# Crystals of three elements: minimum direct gap, effective hole mass and effective electron mass

Here are minimum direct gap, effective hole mass and effective electron mass for 8 crystals of three elements. The calculations used vdW-DF-cx and were carried out in VASP. Before these calculations, all structures had been relaxed with PBE.

\begin{tabular}{lrrrr}
\hline
crystal & structure & minimum direct gap (eV) & hole mass (mₑ) & electron mass (mₑ) \\
\hline
MgGeO2 & C2/m & 2.65 & 1.5 & 0.8 \\
K4NaCl5 & C2/m & 5.12 & 1.8 & 0.4 \\
HfSiC2 & P6\_3mc & 1.06 & 0.4 & 0.3 \\
MgZnO2 & Cm & 1.89 & 0.9 & 0.3 \\
Mg2Zn3O5 & R3m & 1.31 & 0.8 & 0.2 \\
Zn4BeS5 & I-4m2 & 2.35 & 0.4 & 0.2 \\
Zn4BeTe5 & I-4m2 & 1.35 & 0.2 & 0.1 \\
Zn3Te2Se & Cmc2\_1 & 0.88 & 0.2 & 0.1 \\
\hline
\end{tabular}

The minimum direct gap ranges from 0.88 eV for Zn3Te2Se to 5.12 eV for K4NaCl5. Crystals with a larger effective hole mass mostly have a larger minimum direct gap as well. HfSiC2 and Zn4BeTe5 run against this tendency. The effective hole mass of HfSiC2 is larger, at 0.4 mₑ against 0.2 mₑ. Yet its minimum direct gap is smaller, at 1.06 eV against 1.35 eV. The 5 crystals that contain zinc have a mean minimum direct gap of 1.56 eV. The others have a mean of 2.94 eV.